### Zinc vacancies: defect formation energy, maximum shift of a host atom, density of states near the Fermi level and outward shift of the neighbours

Using VASP at the PBE level, we calculated the defect formation energy, maximum shift of a host atom, density of states near the Fermi level and outward shift of the neighbours of 9 zinc vacancies. The values are listed below.

| crystal | crystal structure | defect | defect formation energy (eV) | max. shift of a host atom (Å) | DOS within 0.4 eV of the Fermi level (states/eV per atom) | mean outward shift of neighbours (Å) |
|---|---|---|---|---|---|---|
| MgZn2 | cubic Laves | Zn vacancy, cell of 23 atoms | 0.270 | 0.100 | 0.29 | -0.1 |
| ZnInAg6 | P4/mmm | Zn vacancy, cell of 31 atoms | 0.792 | 0.048 | 0.31 | 0.0 |
| ZnNi | P4/mmm | Zn vacancy, +3% biaxial strain in the (001) plane, cell of 31 atoms | 1.922 | 0.039 | 0.44 | 0.0 |
| Mn2ZnSe4 | spinel | Zn vacancy, cell of 27 atoms | 0.903 | 0.086 | 0.44 | 0.0 |
| MnZn3 | P4/mmm | Zn vacancy (site 2 of 2), cell of 31 atoms | 1.010 | 0.102 | 0.49 | 0.0 |
| Ta4Zn5 | I4/mmm | Zn vacancy (14-fold site), cell of 26 atoms | 1.751 | 0.181 | 0.55 | 0.0 |
| MnZn | CsCl type | Zn vacancy, cell of 31 atoms | 1.325 | 0.123 | 0.60 | -0.1 |
| LiZn2Ru | Heusler | Zn vacancy, cell of 31 atoms | 2.097 | 0.150 | 0.60 | -0.1 |
| Ti2Zn | I4/mmm | Zn vacancy, cell of 26 atoms | 1.608 | 0.083 | 0.94 | 0.0 |

The Zn vacancy in Ti2Zn has the highest density of states near the Fermi level in the table, at 0.94 states/eV per atom, whereas the lowest density of states near the Fermi level belongs to the Zn vacancy in MgZn2, at 0.29 states/eV per atom. Crystals with a higher defect formation energy tend to have a higher density of states near the Fermi level as well, although the trend is not perfect. The trend does not hold everywhere. Compare the Zn vacancy in ZnNi and the Zn vacancy in MnZn, with a defect formation energy of 1.922 eV and 1.325 eV respectively. Although the Zn vacancy in ZnNi has the higher defect formation energy, its density of states near the Fermi level of 0.44 states/eV per atom is lower than the 0.60 states/eV per atom found for the Zn vacancy in MnZn. The defects considered here carry no charge. Their energies are given for atoms exchanged with the pure elements.